## Table of densities of states near the Fermi level for crystals of space group C2/m

Calculations with optB88-vdW, carried out in SIESTA, yielded the densities of states near the Fermi level of the 15 crystals of space group C2/m shown in the table. The structures used had been relaxed beforehand with PBEsol. The mean atomic mass listed in the table is obtained from the formula alone.

| crystal | mean atomic mass (u) | DOS within 0.2 eV of the Fermi level (states/eV per atom) |
|---|---|---|
| CoNi5 | 58.73 | 1.3 |
| Co4NiPt2 | 97.80 | 1.2 |
| FeCo4 | 58.32 | 1.0 |
| ReMo4 | 114.00 | 0.8 |
| Nb2Te3 | 113.72 | 0.6 |
| V2W3 | 130.68 | 0.6 |
| NiCu2Pt | 95.22 | 0.6 |
| CaZnAg | 71.11 | 0.6 |
| Ge3Sn4 | 98.96 | 0.5 |
| PdPtTe4 | 135.32 | 0.5 |
| SrZrNi4P4 | 53.75 | 0.3 |
| PdPtSi | 109.86 | 0.3 |
| HfTa4C5 | 96.23 | 0.3 |
| Al2CuB6 | 20.26 | 0.2 |
| NbSb2 | 112.14 | 0.1 |

No clear relation between the density of states near the Fermi level and the mean atomic mass is apparent in this table. A mean density of states near the Fermi level of 1.2 states/eV per atom is found for the 3 crystals that contain cobalt. The others average 0.5 states/eV per atom. With 1.3 states/eV per atom, the density of states near the Fermi level of CoNi5 is the highest in the table. That of NbSb2, 0.1 states/eV per atom, is the lowest.